## Results for crystals of space group I4/mmm: degree of spin polarisation near the Fermi level, density and mean nearest-neighbour distance

This entry gives the calculated degree of spin polarisation near the Fermi level, density and mean nearest-neighbour distance for 7 crystals of space group I4/mmm, obtained with LDA in SIESTA.

| crystal | degree of spin polarisation (%) | density (g/cm³) | mean nearest-neighbour distance (Å) |
|---|---|---|---|
| MnAu2 | 2.25 | 15.894 | 2.701 |
| Fe4Co | 13.13 | 8.867 | 2.393 |
| TlCo2S2 | 9.90 | 7.771 | 2.381 |
| Hf2Ru3N5 | 3.25 | 11.944 | 2.098 |
| Sr2CrO4 | 85.76 | 5.639 | 2.053 |
| SrFePbBi | 46.02 | 8.995 | 2.937 |
| Mn2TlS2 | 23.56 | 7.484 | 2.395 |

A higher density generally goes along with a lower degree of spin polarisation near the Fermi level in this table, although the trend is not strict. Compared with TlCo2S2, SrFePbBi has a higher density (8.995 g/cm³ against 7.771 g/cm³) and still a degree of spin polarisation near the Fermi level that is higher (46.02 % against 9.90 %). The degree of spin polarisation near the Fermi level ranges from 2.25 % for MnAu2 to 85.76 % for Sr2CrO4.